For 9 crystals of space group R-3c, the Poisson's ratio, lattice parameter c, volume per atom and bulk modulus were calculated with CHGNet 0.3.0, using the chgnet package. The results are gathered in the table below.

```
crystal,Poisson's ratio,c (Å),volume per atom (Å³),bulk modulus (GPa)
Gd2O3,0.343,15.42,15.59,121.7
Sr3CoIrO6,0.349,11.25,13.90,89.5
In2O3,0.344,14.81,13.26,117.6
Ca3TiCoO6,0.307,10.74,12.31,102.8
CdCO3,0.376,16.76,12.10,80.7
MnCO3,0.367,16.04,10.85,66.6
Ga2O3,0.368,13.57,10.03,186.3
CoCO3,0.451,15.32,9.71,52.0
Al2O3,0.276,13.12,8.77,219.5
```

The Poisson's ratio ranges from 0.276 for Al2O3 to 0.451 for CoCO3. If we compare the bulk modulus with the Poisson's ratio, we see a general tendency for a higher bulk modulus to come with a lower Poisson's ratio. We should not read too much into this tendency. For Ga2O3 the bulk modulus is 186.3 GPa and for Ca3TiCoO6 it is 102.8 GPa, so Ga2O3 has the higher bulk modulus. Its Poisson's ratio, however, is higher, at 0.368 against 0.307. If we replace one element by the one below it in the periodic table, as in Al2O3 0.276, Ga2O3 0.368, In2O3 0.344, the Poisson's ratio does not change in one direction only.